### Summary of minimum optical phonon frequency, maximum zone-centre phonon frequency without LO shift and density for crystals that contain selenium

The following table summarises minimum optical phonon frequency, maximum zone-centre phonon frequency without LO shift and density for 8 crystals that contain selenium. The values were computed in UPET 0.3.1 at the PET-OMAD-S level. The mean atomic mass follows directly from the formula of each crystal and is not a calculated result.

| crystal | min. optical phonon at Γ (cm⁻¹) | max. phonon at Γ, no LO shift (cm⁻¹) | mean atomic mass (u) | density (g/cm³) |
|---|---|---|---|---|
| Na3PSe3 (P2_13) | 50.5 | 347.79 | 48.1 | 3.292 |
| InAgSe2 (P3m1) | 24.1 | 219.02 | 95.2 | 5.730 |
| MgZn5Se6 (Pmm2) | 41.8 | 299.86 | 68.8 | 4.970 |
| YVSe4 (I4_1/amd) | -26.7 | 384.54 | 76.0 | 4.689 |
| W2SeO9 (Cmmm) | -289.5 | 936.76 | 49.2 | 5.841 |
| MgHg3Se2S2 (Cm) | 19.1 | 333.54 | 106.0 | 6.699 |
| Hg4TeSe2S (Cm) | 11.5 | 244.88 | 140.0 | 7.949 |
| WMoSe6 (Cmmm) | -110.2 | 294.10 | 94.2 | 4.984 |

The maximum zone-centre phonon frequency without LO shift is highest for W2SeO9, with 936.76 cm⁻¹, and lowest for InAgSe2, with 219.02 cm⁻¹. The mean atomic mass and the maximum zone-centre phonon frequency without LO shift tend to move in opposite directions, a higher mean atomic mass usually being accompanied by a lower maximum zone-centre phonon frequency without LO shift. One departure from this is found for MgHg3Se2S2 compared with WMoSe6. The mean atomic mass is higher for MgHg3Se2S2 (106.0 u against 94.2 u), but the maximum zone-centre phonon frequency without LO shift is higher (333.54 cm⁻¹ against 294.10 cm⁻¹).

A negative value in the phonon frequency table is to be read as an imaginary frequency. It shows that the structure cannot be regarded as stable in this form.